Calculated minimum direct gap and ionisation energy of films that contain germanium

In the table below are the minimum direct gap and ionisation energy of 8 films that contain germanium. These values were not taken from elsewhere but calculated by us with HSEsol in VASP. All calculations start from structures that had previously been relaxed with r2SCAN.

| crystal | crystal structure | film | minimum direct gap (eV) | ionisation energy (eV) |
|---|---|---|---|---|
| Mg2Ge(311) | antifluorite | 17.3 Å | 0.346 | 4.020 |
| Sc2GeTe4(100) | I-4m2 | 8.7 Å | 1.147 | 5.111 |
| Cu2GeS3(010) | Cc | 11.2 Å | 1.534 | 5.843 |
| SiGe(110) | zinc blende | 7.9 Å, H-capped | 1.828 | 4.999 |
| Si2Ge(11-20) | P3m1 | 5.8 Å, H-capped | 2.125 | 5.202 |
| TiGeO4(010) | Cmmm | 13.0 Å | 2.833 | 8.944 |
| Si2GeSn(11-20) | P3m1 | 6.2 Å, H-capped | 3.055 | 5.499 |
| GeO2(0001) | P3_221 | 5.7 Å | 3.858 | 9.357 |

The largest minimum direct gap in the table belongs to GeO2(0001) (3.858 eV), and the smallest to Mg2Ge(311) (0.346 eV). On the whole, crystals with a larger minimum direct gap also tend to have a higher ionisation energy, although the trend is not without exceptions. The comparison between Si2Ge(11-20) and Cu2GeS3(010) runs the other way. Although the minimum direct gap of Si2Ge(11-20) is larger, at 2.125 eV against 1.534 eV, its ionisation energy is lower, at 5.202 eV against 5.843 eV.